This table gathers 15 point defects in crystals that contain germanium and gives the outward shift of the neighbours and maximum shift of a host atom of each, as r2SCAN predicts them in the unnamed plane-wave code.

| crystal | crystal structure | defect | mean outward shift of neighbours (Å) | max. shift of a host atom (Å) |
|---|---|---|---|---|
| Ge7Sn | Amm2 | Ge vacancy (site 3 of 5), cell of 31 atoms | −0.60 | 2.18 |
| SiGeSn2 | P3m1 | Sn vacancy (next to 4 Sn), cell of 31 atoms | −0.49 | 0.55 |
| SiGe13 | R3m | Ge vacancy (site 2 of 13), cell of 41 atoms | −0.34 | 0.37 |
| SiGeO4 | C2 | O vacancy (site 3 of 5), cell of 35 atoms | −0.31 | 0.71 |
| Si4GeSnC4 | I-4 | Si-on-Sn antisite, cell of 40 atoms | −0.22 | 0.22 |
| HfGeO4 | P6_3mc | Ge-on-Hf antisite, cell of 36 atoms | −0.19 | 0.20 |
| W5Ge3 | P6_3/mcm | W vacancy (8-fold site), cell of 31 atoms | −0.15 | 0.19 |
| Ti5Ge3N | P6_3/mcm | Ti vacancy (8-fold site), cell of 35 atoms | −0.08 | 0.11 |
| SiGe3O8 | P2/m | Si-on-Ge antisite (site 2 of 2), cell of 48 atoms | −0.07 | 0.08 |
| Zr5TaGe4 | P4/m | Zr vacancy (6-fold site), cell of 29 atoms | −0.06 | 0.14 |
| SrAlGe | P-6m2 | Al-on-Ge antisite, cell of 24 atoms | 0.00 | 0.02 |
| TiVSi2Ge2 | F222 | Ge-on-Ti antisite, cell of 36 atoms | 0.07 | 0.13 |
| SiGe2Sn | P-4m2 | Sn-on-Ge antisite, cell of 32 atoms | 0.13 | 0.13 |
| Ge4Sn | C2/m | Sn-on-Ge antisite (site 2 of 4), cell of 30 atoms | 0.13 | 0.13 |
| Mg14Ge5O24 | Pbam | Mg vacancy (site 6 of 6), cell of 85 atoms | 0.14 | 0.26 |

Where the outward shift of the neighbours is larger, the maximum shift of a host atom tends to be smaller. The trend does not hold for the Mg vacancy in Mg14Ge5O24 and the Ti vacancy in Ti5Ge3N. The outward shift of the neighbours of the Mg vacancy in Mg14Ge5O24 (0.14 Å) exceeds that of the Ti vacancy in Ti5Ge3N (−0.08 Å), while the maximum shift of a host atom of the Mg vacancy in Mg14Ge5O24 (0.26 Å) is larger than the 0.11 Å of the Ti vacancy in Ti5Ge3N.